This table records the net spin moments per atom calculated for 12 crystals that contain tellurium. The unnamed code was used with HSE06 throughout. The calculations used structures previously relaxed with rVV10. The mean atomic mass was taken from the formula and was not calculated.

| crystal | mean atomic mass (u) | net moment per atom (μB) |
|---|---|---|
| FeCoTe2 (P-4m2) | 92.49 | 0.997 |
| CrTe2 (CdI2 type) | 102.40 | 0.888 |
| ReTe2 (CdI2 type) | 147.14 | 0.742 |
| MoTe2 (Pa-3) | 117.05 | 0.677 |
| VTe2 (CdI2 type) | 102.05 | 0.514 |
| VTeS (P3m1) | 70.20 | 0.471 |
| ReTe2 (Pa-3) | 147.14 | 0.340 |
| V3WTe4Se4 (P3m1) | 96.91 | 0.256 |
| VWTe2S2 (P3m1) | 92.35 | 0.210 |
| ZrVTe2S2 (P-6m2) | 76.91 | 0.178 |
| Re3WTe3Se5 (P3m1) | 126.68 | 0.176 |
| Zr2MoSnTe8 (P2/m) | 118.16 | 0.126 |

The net spin moment per atom ranged from 0.126 μB for Zr2MoSnTe8 to 0.997 μB for FeCoTe2. No clear relation between the mean atomic mass and the net spin moment per atom was seen in this table. Splitting the table into the 3 crystals that contain tungsten and the rest gave mean net spin moments per atom of 0.214 μB and 0.548 μB.